The band gap, effective electron mass and effective hole mass of 6 crystals of space group R-3m appear in the table that follows. They come from calculations with LDA, carried out in CP2K. It should be borne in mind that the atomic positions and cell shapes come from a prior relaxation with PBEsol. The mean atomic mass is simply worked out from the formula, and so stands apart from the calculated values.

```
crystal       mean atomic mass (u)  band gap (eV)  electron mass (mₑ)  hole mass (mₑ)
Sc3GaN4                       32.6          0.402                 0.3           0.629
MnS                           43.5          0.539                 0.7           0.243
Na4HgP2                       50.6          0.788                 0.2           0.651
B                             10.8          1.412                 1.8           0.288
Mg4Zn3O7                      29.0          2.643                 0.3           1.186
Cs4MgAs2Cl12                  59.5          2.992                 0.5           1.762
```

The band gap and the effective hole mass broadly rise together: the crystals with a larger band gap are, for the most part, those with a larger effective hole mass. Compare MnS with Sc3GaN4: MnS has the larger band gap, 0.539 eV as against 0.402 eV, and yet its effective hole mass (0.243 mₑ) is smaller than that of Sc3GaN4 (0.629 mₑ). The largest band gap in the table belongs to Cs4MgAs2Cl12, at 2.992 eV, and the smallest to Sc3GaN4, at 0.402 eV.